## Work function and density of states near the Fermi level computed for films with (11-20) faces

The table lists work function and density of states near the Fermi level for 7 films with (11-20) faces, calculated with PBE in GPAW. Before the calculations, each structure was relaxed using PBEsol.

\begin{tabular}{lrrrr}
\hline
crystal & crystal structure & film & work function (eV) & DOS within 0.2 eV of the Fermi level (states/eV per atom) \\
\hline
TaNbN2(11-20) & P-6m2 & 5.9 Å & 3.9 & 0.629 \\
FeCo(11-20) & WC type & 6.1 Å & 3.3 & 1.063 \\
TaInS2(11-20) & P-6m2 & 6.6 Å & 4.2 & 0.325 \\
CoCu(11-20) & R-3m & 6.1 Å & 3.9 & 0.908 \\
Sr3La2Si10(11-20) & – & 10 Å, La at the surface & 3.8 & 0.420 \\
HfSn(11-20) & – & 8 Å, Hf at the surface & 3.7 & 0.516 \\
Ti(11-20) & hcp & 4.3 Å & 3.4 & 1.850 \\
\hline
\end{tabular}

A larger work function tends to go with a lower density of states near the Fermi level in this set. Counterexample: CoCu(11-20), work function 3.9 eV, density of states near the Fermi level 0.908 states/eV per atom, against HfSn(11-20), work function 3.7 eV, density of states near the Fermi level 0.516 states/eV per atom. The work function is larger for CoCu(11-20), the density of states near the Fermi level higher. The work function is largest for TaInS2(11-20) at 4.2 eV and smallest for FeCo(11-20) at 3.3 eV.